This table holds the calculated maximum atomic spin moments of 12 crystals of space group Cmcm that contain oxygen. The calculations were done in VASP at the r2SCAN level. The atomic positions and cell shapes were relaxed with PBE+U first. No calculation is involved in the mean atomic mass. It is fixed by the formula.

| crystal | max. spin moment of an atom (μB) | mean atomic mass (u) |
|---|---|---|
| CsVTlO3 | 1.04 | 72.70 |
| La3NiPbO8 | 1.87 | 62.36 |
| La3CrPbO8 | 0.97 | 61.84 |
| La3CrSnO8 | 0.98 | 55.03 |
| La3TiCoO8 | 2.93 | 50.12 |
| Co2BiAsO6 | 2.67 | 49.78 |
| Cd2FeRuO6 | 3.98 | 47.77 |
| VCo2SbO6 | 2.66 | 38.66 |
| NaMnGeO4 | 3.77 | 30.65 |
| KNa2Mn2O4 | 3.52 | 28.77 |
| MnCrO4 | 4.41 | 28.49 |
| Mg2CrPO6 | 2.85 | 22.76 |

In most cases, the crystal with the larger maximum atomic spin moment has the lower mean atomic mass. This does not hold for Cd2FeRuO6 and Mg2CrPO6. The maximum atomic spin moment of Cd2FeRuO6 is larger (3.98 μB against 2.85 μB), but its mean atomic mass of 47.77 u is higher than the 22.76 u of Mg2CrPO6.

The mean maximum atomic spin moment is 3.90 μB for the 3 crystals that contain manganese and 2.22 μB for all others. Of all crystals here, La3CrPbO8 comes out with the smallest maximum atomic spin moment, 0.97 μB. At the other end is MnCrO4, with 4.41 μB.